### Calculated electron affinity, band gap, ionisation energy and surface energy for films with (110) faces

Below are 9 films with (110) faces. For each one, the table gives electron affinity, band gap, ionisation energy and surface energy. The values come from PBEsol calculations in GPAW.

| crystal | crystal structure | film | electron affinity (eV) | band gap (eV) | ionisation energy (eV) | surface energy (J/m²) |
|---|---|---|---|---|---|---|
| BP(110) | zinc blende | 20.8 Å | 5.21 | 0.26 | 5.470 | 2.211 |
| InAlN2(110) | P4/mmm | 8.8 Å | 3.32 | 0.54 | 3.864 | 0.753 |
| MgGeP2(110) | I-42d | 6.1 Å | 4.76 | 0.55 | 5.307 | 0.813 |
| GaCuS2(110) | I-42d | 5.6 Å | 4.66 | 0.86 | 5.522 | 0.531 |
| BC2N(110) | P222_1 | 5.1 Å | 4.33 | 1.36 | 5.682 | 2.404 |
| CsKMnH6(110) | F-43m | 9.0 Å | 3.27 | 1.72 | 4.989 | 0.154 |
| MgS(110) | rock salt | 7.3 Å | 3.42 | 1.81 | 5.231 | 0.967 |
| Rb4HCl3(110) | P4/mmm | 6.5 Å | 0.93 | 3.03 | 3.957 | 0.107 |
| NaHS(110) | P2_1/m | 8.7 Å | 1.82 | 3.14 | 4.959 | 0.154 |

Compare electron affinity and band gap. In most cases, the crystal with the larger electron affinity has the smaller band gap. GaCuS2(110) and InAlN2(110) are one exception. The electron affinity of GaCuS2(110) is larger (4.66 eV against 3.32 eV). But its band gap is larger (0.86 eV against 0.54 eV).

The largest electron affinity in the table belongs to BP(110). The smallest belongs to Rb4HCl3(110). For the 3 crystals that contain hydrogen, the mean electron affinity comes to 2.01 eV. For all other crystals, it comes to 4.28 eV.